A table of bulk modulus and band gap for crystals that contain hafnium

We worked through 9 crystals that contain hafnium in ABINIT 10.8.3, computing the bulk modulus and band gap of each with PBE, and the results went into the table below.

| crystal | bulk modulus (GPa) | band gap (eV) |
|---|---|---|
| HfTiPb2O6 (Fm-3m) | 168 | 2.5 |
| K2HfCl6 (Fm-3m) | 12 | 4.1 |
| Rb2HfCl6 (Fm-3m) | 10 | 4.2 |
| Cs2HfCl6 (Fm-3m) | 9 | 4.3 |
| HfAl3 (Cu3Au type) | 104 | 0.0 |
| Sr2ZrHfO6 (P4/mmm) | 156 | 3.5 |
| Ba2ZrHfO6 (P4/mmm) | 152 | 3.3 |
| HfN (rock salt) | 267 | 0.0 |
| HfNiGe (half-Heusler) | 143 | 0.6 |

There was a rough trend the other way round: a larger band gap tended to come with a lower bulk modulus. One exception was Sr2ZrHfO6 against HfAl3. Sr2ZrHfO6 had the larger band gap (3.5 eV against 0.0 eV), yet its bulk modulus was higher, 156 GPa against 104 GPa. The 3 crystals that contain chlorine had a mean bulk modulus of 10 GPa, compared with 165 GPa for the others. The band gaps we got from PBE were likely smaller than measured ones, as is usual for PBE.